**Elemental crystals compared by density and volume per atom**

The table below gives the calculated density and volume per atom of 9 elemental crystals, obtained with BLYP in VASP.

| crystal | density (g/cm³) | volume per atom (Å³) |
|---|---|---|
| Ca (fcc) | 1.6 | 42.5 |
| Bi (diamond) | 6.7 | 51.5 |
| Mo (diamond) | 6.5 | 24.4 |
| Pt (hcp) | 19.2 | 16.9 |
| Sc (I4/mmm) | 3.0 | 25.0 |
| Be (bcc) | 1.9 | 7.8 |
| In (diamond) | 4.5 | 42.5 |
| Si (diamond) | 2.2 | 21.2 |
| Ga (P6/mmm) | 5.2 | 22.1 |

The values give no clear sign that density and volume per atom are connected in this set. Density is the mean atomic mass divided by the volume per atom. With mass in u and volume in Å³, multiplying by 1.6605 gives g/cm³. At the top end, Pt reaches a density of 19.2 g/cm³, and at the bottom end Ca has 1.6 g/cm³.